Elastic constant C12 and c-axis Drude plasma energy of crystals that contain tantalum

We used the unnamed code with r2SCAN to calculate the elastic constant C12 and c-axis Drude plasma energy of 14 crystals that contain tantalum, and the table summarizes what came out.

| crystal | structure | C12 (GPa) | c-axis Drude plasma energy (eV) |
|---|---|---|---|
| TaNb2Ru3 | P4/mmm | 185.72 | 4.9 |
| TaNi3 | I4/mmm | 218.00 | 4.0 |
| TaW2Mo | P4/mmm | 223.65 | 6.9 |
| TiTa3Ru2 | P4/mmm | 216.85 | 2.7 |
| TiTaMo | P3m1 | 173.63 | 5.8 |
| TaWGe4 | P4/mmm | 130.28 | 2.6 |
| Ta2NbC3 | P-3m1 | 168.57 | 7.5 |
| TaMoN | P3m1 | 158.31 | 7.3 |
| TaCuW2 | P4mm | 198.12 | 3.7 |
| Ta3WC2 | P3m1 | 169.61 | 5.0 |
| ZrTaAl2 | P4/mmm | 59.10 | 5.3 |
| TaMoN | R3m | 263.54 | 4.5 |
| TaRuGe | P4/nmm | 124.01 | 4.4 |
| TaC | P-62m | 260.71 | 3.1 |

Across this set, knowing the c-axis Drude plasma energy of a crystal says little about its elastic constant C12. Across the table, the c-axis Drude plasma energy ranges from 2.6 eV for TaWGe4 to 7.5 eV for Ta2NbC3. The mean c-axis Drude plasma energy is 6.1 eV among the 4 crystals that contain molybdenum and 4.3 eV among those that do not.